# Minimum optical phonon frequency, mean nearest-neighbour distance and band gap of crystals that contain oxygen

For 18 crystals that contain oxygen, the table gives the minimum optical phonon frequency, mean nearest-neighbour distance and band gap as calculated with PBEsol in Quantum ESPRESSO. The mean atomic mass follows from the chemical formula alone and did not need any calculation.

<table>
<tr><th>crystal</th><th>structure</th><th>mean atomic mass (u)</th><th>min. optical phonon at Γ (cm⁻¹)</th><th>mean nearest-neighbour distance (Å)</th><th>band gap (eV)</th></tr>
<tr><td>Ba2TaAlO6</td><td>Fm-3m</td><td>57.86</td><td>138.08</td><td>2.14</td><td>3.7</td></tr>
<tr><td>CuRhO2</td><td>R-3m</td><td>49.61</td><td>136.92</td><td>1.88</td><td>0.6</td></tr>
<tr><td>Ga2InCuO4</td><td>P-6m2</td><td>47.73</td><td>48.25</td><td>1.97</td><td>0.0</td></tr>
<tr><td>Rb2MoO4</td><td>spinel</td><td>47.27</td><td>30.56</td><td>2.08</td><td>4.6</td></tr>
<tr><td>Hf2TiSiO8</td><td>Cmm2</td><td>46.74</td><td>56.24</td><td>1.89</td><td>2.2</td></tr>
<tr><td>Zr2N2O</td><td>I4/mmm</td><td>45.29</td><td>163.18</td><td>2.03</td><td>1.5</td></tr>
<tr><td>KIO3</td><td>P2_1/m</td><td>42.80</td><td>37.46</td><td>2.02</td><td>3.0</td></tr>
<tr><td>NaTi2BiO6</td><td>P4mm</td><td>42.37</td><td>69.60</td><td>1.95</td><td>2.4</td></tr>
<tr><td>ScAl2BiO6</td><td>P-3m1</td><td>40.39</td><td>75.79</td><td>1.94</td><td>1.9</td></tr>
<tr><td>TiSnO4</td><td>F-43m</td><td>38.43</td><td>-54.30</td><td>1.82</td><td>3.9</td></tr>
<tr><td>ZrTiGe2O6</td><td>Fm-3m</td><td>38.03</td><td>-258.24</td><td>2.11</td><td>1.7</td></tr>
<tr><td>Ga2O3</td><td>R-3c</td><td>37.49</td><td>152.44</td><td>1.93</td><td>2.7</td></tr>
<tr><td>CaMoO4</td><td>I4_1/a</td><td>33.34</td><td>104.18</td><td>1.89</td><td>3.4</td></tr>
<tr><td>MgAlInO4</td><td>R3m</td><td>32.87</td><td>117.52</td><td>1.94</td><td>2.6</td></tr>
<tr><td>Ca6GeO8</td><td>Fm-3m</td><td>29.41</td><td>131.02</td><td>2.17</td><td>2.8</td></tr>
<tr><td>CaCdS2O8</td><td>Amm2</td><td>28.72</td><td>48.85</td><td>1.62</td><td>3.5</td></tr>
<tr><td>ZnSO4</td><td>F-43m</td><td>26.91</td><td>-128.44</td><td>1.54</td><td>4.5</td></tr>
<tr><td>Si2CO6</td><td>C2</td><td>18.24</td><td>131.28</td><td>1.48</td><td>6.2</td></tr>
</table>

For these crystals, the minimum optical phonon frequency does not follow the band gap in any clear way. A mean minimum optical phonon frequency of -46.68 cm⁻¹ is found for the 4 crystals that contain titanium, and one of 84.79 cm⁻¹ for the others. Keep in mind that PBEsol usually gives band gaps smaller than those measured. Should the phonon table contain a negative frequency, read it as an imaginary frequency. The structure is then not stable in the form that was computed.